Each row is one of 9 crystals of space group R3m that contain sulfur. The columns hold the density, elastic constant C12 and elastic constant C33. We calculated them in MACE with MACE-MPA-0.

```json
[
  {"crystal": "ScInS2", "density (g/cm³)": 4.063, "C12 (GPa)": 23, "C33 (GPa)": 73.0},
  {"crystal": "HgPbTeS", "density (g/cm³)": 6.522, "C12 (GPa)": 24, "C33 (GPa)": 40.9},
  {"crystal": "Pb4TeSeS2", "density (g/cm³)": 7.621, "C12 (GPa)": 26, "C33 (GPa)": 62.5},
  {"crystal": "TlCdSbS", "density (g/cm³)": 6.016, "C12 (GPa)": 32, "C33 (GPa)": 62.5},
  {"crystal": "Zn3CdSe2S2", "density (g/cm³)": 4.700, "C12 (GPa)": 40, "C33 (GPa)": 109.9},
  {"crystal": "NaCu3SO", "density (g/cm³)": 3.853, "C12 (GPa)": 40, "C33 (GPa)": 62.1},
  {"crystal": "Zn5TeSe2S2", "density (g/cm³)": 4.792, "C12 (GPa)": 40, "C33 (GPa)": 108.2},
  {"crystal": "MgBe3Te2S2", "density (g/cm³)": 3.644, "C12 (GPa)": 43, "C33 (GPa)": 130.7},
  {"crystal": "LiInS2", "density (g/cm³)": 3.672, "C12 (GPa)": 52, "C33 (GPa)": 87.0}
]
```

The elastic constant C12 and the density mostly move in opposite directions here. Where the elastic constant C12 is higher, the density is usually lower. TlCdSbS and ScInS2 break the pattern. TlCdSbS has the higher elastic constant C12, at 32 GPa against 23 GPa. Its density, 6.016 g/cm³, is higher than the 4.063 g/cm³ of ScInS2.